The table below lists Young's modulus and Poisson's ratio for 6 crystals of space group P4mm, all calculated with r2SCAN+rVV10 in the unnamed plane-wave code.

```
crystal    Young's modulus (GPa)  Poisson's ratio
Ba2TiPbO6                 203.06           0.2451
TiSnPb2O6                 167.30           0.2946
HfTiPb2O6                 150.32           0.3128
ZrTiPb2O6                 137.68           0.3131
BaSnO2                     78.74           0.2880
LaBiI2O2                   47.43           0.2675
```

Ba2TiPbO6 comes out on top for Young's modulus with 203.06 GPa, while LaBiI2O2 sits at the bottom with 47.43 GPa. There is no obvious pattern connecting Poisson's ratio with Young's modulus in the table.